Crystals that contain manganese: calculated density of states near the Fermi level and maximum atomic spin moment

The density of states near the Fermi level and maximum atomic spin moment of 14 crystals that contain manganese were obtained from LDA calculations performed with SIESTA and are collected in the table. The crystal structures had been relaxed beforehand with r2SCAN. The mean atomic mass was determined from the formula of each crystal, not from the calculations.

```
crystal     structure  DOS within 0.2 eV of the Fermi level (states/eV per atom)  max. spin moment of an atom (μB)  mean atomic mass (u)
MnPd3      Cu3Au type                                                        1.1                               4.0                 93.55
Mn2Pd5Pt       P4/mmm                                                        1.0                               3.8                104.63
MnPt3      Cu3Au type                                                        0.9                               3.8                160.04
MnCoAuGe        F-43m                                                        1.0                               3.6                 95.87
MnCoPtGe        F-43m                                                        1.0                               3.5                 95.40
Sr2MnMoO6       Fm-3m                                                        0.3                               3.3                 42.21
MnCoRhGe        F-43m                                                        0.4                               3.2                 72.35
Mn2Ni5Pt       P4/mmm                                                        1.2                               3.2                 74.80
Sr2MnO3          Immm                                                        0.2                               3.1                 46.36
MnNi6Pd        P4/mmm                                                        1.6                               3.1                 64.19
MnFe3      Cu3Au type                                                        1.7                               2.8                 55.62
Mn5Al4Ga       P4/mmm                                                        1.2                               2.0                 45.23
Mn2N            P-31m                                                        0.9                               1.9                 41.29
MnGa4           Im-3m                                                        0.5                               0.4                 66.77
```

The largest maximum atomic spin moment in the table is found for MnPd3 (4.0 μB), and the smallest for MnGa4 (0.4 μB). A tendency is observed for the mean atomic mass to be higher where the maximum atomic spin moment is larger. Not every pair fits. For Sr2MnMoO6 the maximum atomic spin moment is 3.3 μB and the mean atomic mass is 42.21 u. For MnGa4 they are 0.4 μB and 66.77 u. The mean atomic mass of Sr2MnMoO6 is lower, although its maximum atomic spin moment is larger.